### Elastic constant C33 and band gap of crystals that contain sulfur

Below are 7 crystals that contain sulfur. Their elastic constant C33 and band gap come from calculations with rVV10 in the unnamed code.

| crystal | structure | C33 (GPa) | band gap (eV) |
|---|---|---|---|
| Sn4TeS7 | P3m1 | 28.93 | 0.6 |
| Hf2Sn2SeS7 | P3m1 | 37.37 | 0.6 |
| Zr2Sn2SeS7 | P3m1 | 37.53 | 0.6 |
| SiS2 | CdI2 type | 37.95 | 1.3 |
| ZrSi3S8 | P-3m1 | 38.46 | 0.3 |
| Zr3SiS8 | P-3m1 | 40.36 | 0.0 |
| ZrS2 | CdI2 type | 43.03 | 0.8 |

ZrS2 has the highest elastic constant C33 in the table, at 43.03 GPa. Sn4TeS7 has the lowest elastic constant C33, at 28.93 GPa. For these crystals, the band gap does not follow the elastic constant C33 in any clear way. Taking only the 3 crystals that contain tin, the mean elastic constant C33 is 34.61 GPa. Taking all the others, it is 39.95 GPa.